**Calculated outward shift of the neighbours, gap between filled and empty levels and maximum shift of a host atom for zirconium vacancies**

For this part of the report, 8 zirconium vacancies were calculated with PBEsol in GPAW, and their outward shift of the neighbours, gap between filled and empty levels and maximum shift of a host atom are given in the table.

| crystal | crystal structure | defect | mean outward shift of neighbours (Å) | gap between filled and empty levels (eV) | max. shift of a host atom (Å) |
|---|---|---|---|---|---|
| ZrTaS4 | – | Zr vacancy, sheet, cell of 35 atoms | -0.01 | 0.00 | 0.1 |
| Zr3SiO8 | Cmmm | Zr vacancy (site 1 of 2), cell of 23 atoms | 0.13 | 0.00 | 0.2 |
| ZrO2 | P4_2/nmc | Zr vacancy, cell of 23 atoms | 0.06 | 0.16 | 0.3 |
| Zr2SiGeO8 | P-4m2 | Zr vacancy, cell of 23 atoms | -0.03 | 0.14 | 0.4 |
| ZrHf2S6 | – | Zr vacancy, sheet, cell of 35 atoms | -0.30 | 1.13 | 0.8 |
| ZrS2 | – | Zr vacancy, sheet, cell of 35 atoms | -0.30 | 1.06 | 0.8 |
| ZrTiS4 | P2_1/m | Zr vacancy, cell of 23 atoms | -0.24 | 0.61 | 1.3 |
| Zr2HfS6 | – | Zr vacancy, sheet, cell of 26 atoms | -0.33 | 1.34 | 1.9 |

The mean gap between filled and empty levels was 0.83 eV for the 5 crystals that contain sulfur and 0.10 eV for the remaining ones. I found that a larger gap between filled and empty levels usually went together with a smaller outward shift of the neighbours. The Zr vacancy in ZrO2 and the Zr vacancy in ZrTaS4 went against this. With 0.16 eV, the Zr vacancy in ZrO2 had a larger gap between filled and empty levels than the Zr vacancy in ZrTaS4, which had 0.00 eV. Even so, the outward shift of the neighbours of the Zr vacancy in ZrO2, 0.06 Å, was larger than that of the Zr vacancy in ZrTaS4, -0.01 Å.